The table below collects the shear modulus, elastic constant C33, elastic constant C11 and bulk modulus for 12 crystals of four elements, computed with RPBE in SIESTA.

```
crystal             shear modulus (GPa)  C33 (GPa)  C11 (GPa)  bulk modulus (GPa)
Na2TaNbO6 (P4/mmm)                106.1        408     409.98                 182
Cs2TaNbO6 (P4/mmm)                108.3        297     293.99                 151
ScGaCu2O4 (P-3m1)                  44.4        358     184.86                 125
TaNbAg2O6 (R3)                     32.5        197     182.85                 120
MgAlHC (P4/mmm)                    79.3        235     268.79                 114
GaInCu2O4 (P-3m1)                  32.3        311     151.01                 111
TiCdSO2 (P4/mmm)                   59.2        114     337.48                 109
ZnHgSeS (R3m)                      19.3         94      88.83                  56
MgZnSeS (R3m)                      20.2         92      90.12                  54
CdHgSeS (P3m1)                     13.5         68      60.89                  41
MgHgTeSe (R3m)                     11.9         56      57.22                  36
RbPb2PBr2 (P-6m2)                  12.0         54      35.29                  25
```

On the whole, bulk modulus and elastic constant C33 go up together, in the sense that crystals whose bulk modulus is higher mostly have a higher elastic constant C33. Not every pair fits. With 120 GPa, TaNbAg2O6 has a higher bulk modulus than GaInCu2O4 (111 GPa), and still its elastic constant C33 of 197 GPa is lower than that of GaInCu2O4, 311 GPa. On average, the 6 crystals that contain oxygen come to an elastic constant C33 of 281 GPa, while the remaining crystals average 100 GPa.